### Table of crystals that contain nickel with density of states at the Fermi level, formation energy and volume per atom

This table holds density of states at the Fermi level, formation energy and volume per atom of 10 crystals that contain nickel. None of it is measured. I calculated everything with PBE in SIESTA 5.4.2. I took the mean atomic mass from the formula, not from the calculations.

| crystal | structure | mean atomic mass (u) | DOS at the Fermi level (states/eV per atom) | formation energy (eV/atom) | volume per atom (Å³) |
|---|---|---|---|---|---|
| Hf3Ti3Al2Ni | Amm2 | 88.0 | 1.122 | -0.29 | 18.14 |
| Ni3PtGe4 | Pm | 82.7 | 0.362 | -0.29 | 14.72 |
| NiSi2 | fluorite | 38.3 | 0.296 | -0.33 | 13.62 |
| NiPdSi2 | Pmn2_1 | 55.3 | 0.318 | -0.45 | 13.79 |
| Ni3PtSi3Ge | Pm | 66.0 | 0.314 | -0.46 | 13.48 |
| NiSi | Pnma | 43.4 | 0.248 | -0.49 | 12.27 |
| NiPtSi2 | Pmc2_1 | 77.5 | 0.253 | -0.55 | 13.86 |
| NiIrSi2 | Pmn2_1 | 76.8 | 0.175 | -0.61 | 13.54 |
| La2ZnNiSe6 | R-3 | 87.6 | 0.570 | -1.09 | 23.65 |
| La2ZnNiS6 | R-3 | 59.4 | 0.397 | -1.21 | 20.04 |

Where the volume per atom is larger, the density of states at the Fermi level is mostly higher as well. NiPtSi2 and Ni3PtSi3Ge go against this. NiPtSi2 has the larger volume per atom (13.86 Å³ against 13.48 Å³), yet its density of states at the Fermi level is lower: 0.253 states/eV per atom against 0.314 states/eV per atom. Of all entries, Hf3Ti3Al2Ni has the highest density of states at the Fermi level (1.122 states/eV per atom) and NiIrSi2 the lowest (0.175 states/eV per atom). Mean density of states at the Fermi level: 0.267 states/eV per atom for the 6 crystals that contain silicon, 0.613 states/eV per atom for the rest. PBE usually gives volumes slightly larger than measured, and so densities slightly too low.